### Band gap and effective electron mass for a set of crystals of three elements

The table below gives the band gap and effective electron mass of 8 crystals of three elements. All values were calculated with PBE in ABINIT 10.8.3.

```
crystal   structure  band gap (eV)  electron mass (mₑ)
MgSnO3          R-3            2.6                 0.3
Ga2BP3           Pm            0.7                 0.3
SiGeO4       I4_1md            2.7                 0.3
MgHfO3         P4mm            2.0                 0.4
Y2GeS4        I-4m2            1.2                 0.4
HfGeO4         Pnc2            3.2                 0.5
AgSbS2         C2/c            1.3                 0.6
Ta2Pb2O7      Fd-3m            1.6                 1.0
```

No crystal in the table exceeds the band gap of HfGeO4, which is 3.2 eV, and none falls below that of Ga2BP3, which is 0.7 eV. For this set of crystals, the effective electron mass and the band gap appear to vary independently of each other. The 5 crystals that contain oxygen have a mean band gap of 2.4 eV. For the others, the mean is 1.1 eV.

With PBE, calculated band gaps usually come out smaller than the measured values.